### Worked example: the maximum gap near the Fermi level, change in volume per atom and distance to the site's neighbours of silicon-doped crystals

Here we look at 8 silicon-doped crystals. Their maximum gap near the Fermi level, change in volume per atom and distance to the site's neighbours, as listed below, are results of calculations with PBE, performed in GPAW.

| crystal | crystal structure | defect | max. gap near the Fermi level (eV) | change in volume (%) | mean distance to neighbours (Å) |
|---|---|---|---|---|---|
| B6P | R-3m | Si-doped, cell of 28 atoms | 2.43 | 1.4 | 1.9697 |
| AlP | zinc blende | Si-doped, cell of 32 atoms | 1.35 | 0.8 | 2.4329 |
| Cu3AsS4 | Pmn2_1 | Si-doped, cell of 32 atoms | 1.17 | -1.3 | 2.1744 |
| GaAlAs2 | I-4m2 | Si-doped, cell of 32 atoms | 0.54 | 0.3 | 2.4443 |
| Al3GaSb2As2 | Fmm2 | Si-doped, cell of 32 atoms | 0.29 | 0.0 | 2.5523 |
| InCuGeS4 | I-4 | Si-doped, cell of 35 atoms | 1.02 | -2.4 | 2.1846 |
| AlIn2AsP2 | P3m1 | Si-doped, cell of 24 atoms | 0.53 | 0.6 | 2.5033 |
| K3SbSe4 | R3c | Si-doped, cell of 32 atoms | 1.25 | -0.9 | 2.3001 |

- Of the crystals in the table, Si-doped B6P has the largest maximum gap near the Fermi level, 2.43 eV, and Si-doped Al3GaSb2As2 has the smallest, 0.29 eV.
- The table suggests an inverse connection between maximum gap near the Fermi level and distance to the site's neighbours. Crystals with a larger maximum gap near the Fermi level usually show a smaller distance to the site's neighbours.
- Not every crystal fits this picture. For Si-doped AlP the maximum gap near the Fermi level is 1.35 eV, which is larger than the 1.17 eV of Si-doped Cu3AsS4, but for Si-doped Cu3AsS4 the distance to the site's neighbours is 2.1744 Å, and that of Si-doped AlP, 2.4329 Å, is larger.
- If we separate the 4 crystals that contain arsenic from the rest, we find an average maximum gap near the Fermi level of 0.63 eV for this group and 1.51 eV for the remaining crystals.